Crystals of space group Imm2 that contain boron: calculated formation energy and density of states near the Fermi level

For 6 crystals of space group Imm2 that contain boron, the table shows the formation energy and density of states near the Fermi level. These were obtained from PBEsol calculations in GPAW. Unlike the other columns, the mean atomic mass comes from the formula alone.

```json
[
  {"crystal": "Tl2MoB2", "mean atomic mass (u)": 105.3, "formation energy (eV/atom)": 0.622, "DOS within 0.2 eV of the Fermi level (states/eV per atom)": 0.386},
  {"crystal": "In2WB2", "mean atomic mass (u)": 87.0, "formation energy (eV/atom)": 0.492, "DOS within 0.2 eV of the Fermi level (states/eV per atom)": 0.327},
  {"crystal": "In2MoB2", "mean atomic mass (u)": 69.4, "formation energy (eV/atom)": 0.385, "DOS within 0.2 eV of the Fermi level (states/eV per atom)": 0.317},
  {"crystal": "Ga2BSb2As", "mean atomic mass (u)": 78.1, "formation energy (eV/atom)": 0.101, "DOS within 0.2 eV of the Fermi level (states/eV per atom)": 0.076},
  {"crystal": "In2BAs3", "mean atomic mass (u)": 77.5, "formation energy (eV/atom)": 0.023, "DOS within 0.2 eV of the Fermi level (states/eV per atom)": 0.031},
  {"crystal": "InB2P3", "mean atomic mass (u)": 38.2, "formation energy (eV/atom)": -0.126, "DOS within 0.2 eV of the Fermi level (states/eV per atom)": 0.057}
]
```

The density of states near the Fermi level ranges from 0.031 states/eV per atom for In2BAs3 to 0.386 states/eV per atom for Tl2MoB2. Crystals with a higher density of states near the Fermi level mostly have a higher formation energy as well. There are exceptions. InB2P3 and In2BAs3 go against this tendency. The density of states near the Fermi level of InB2P3 is higher, 0.057 states/eV per atom against 0.031 states/eV per atom. Yet its formation energy is lower, −0.126 eV/atom against 0.023 eV/atom.